Calculated density of states near the Fermi level and mean nearest-neighbour distance for crystals of space group P2/m

Using GPAW 26.7.0 with PBE, we computed the density of states near the Fermi level and mean nearest-neighbour distance of 17 crystals of space group P2/m. The table gives the values.

| crystal | DOS within 0.2 eV of the Fermi level (states/eV per atom) | mean nearest-neighbour distance (Å) |
|---|---|---|
| CaGa2C2 | 0.329 | 2.15 |
| Ti4HCl | 0.947 | 2.25 |
| Al3In3Ni4 | 0.316 | 2.48 |
| AlCoCu2 | 0.566 | 2.48 |
| Ni3Pt | 1.368 | 2.50 |
| AlNiCu2 | 0.451 | 2.52 |
| Co4NiPtRu2 | 1.478 | 2.55 |
| OsMoTe2Se2 | 0.534 | 2.56 |
| Ti2CoMo | 1.013 | 2.58 |
| MnCu5 | 0.464 | 2.58 |
| IrMoTe2Se2 | 0.347 | 2.60 |
| AlCu2Pt | 0.345 | 2.61 |
| GaAl3As4 | 0.310 | 2.65 |
| NiIrRu2 | 1.300 | 2.65 |
| PtIr3 | 1.292 | 2.66 |
| LiAu | 0.278 | 2.69 |
| TiMo7 | 0.557 | 2.72 |

No clear trend linked the density of states near the Fermi level to the mean nearest-neighbour distance in this set of crystals.